For 9 crystals with the cubic perovskite structure, the following table gives the lattice parameter a, elastic constant C12 and Young's modulus as calculated with PBEsol in VASP.

```
crystal  a (Å)  C12 (GPa)  Young's modulus (GPa)
CsSrBr3   5.90        5.2                  22.64
CsHgBr3   5.55       19.0                  27.23
KGeI3     5.79        7.1                  30.09
RuPbO3    3.93      138.1                 183.62
GeSnO3    4.01       95.6                 200.17
SrTaO3    4.02       91.5                 225.14
HfPbO3    4.11       93.2                 237.86
LuGaO3    3.77      122.5                 267.33
NaTaO3    3.95       73.7                 294.62
```

The lattice parameter a ranges from 3.77 Å for LuGaO3 to 5.90 Å for CsSrBr3. Where the elastic constant C12 is higher, the lattice parameter a is mostly smaller. HfPbO3 and NaTaO3 go against this tendency: HfPbO3 has the higher elastic constant C12 (93.2 GPa against 73.7 GPa), yet its lattice parameter a is larger (4.11 Å against 3.95 Å). Of the crystals in the table, 6 contain oxygen. Their mean lattice parameter a is 3.96 Å, that of the others 5.75 Å.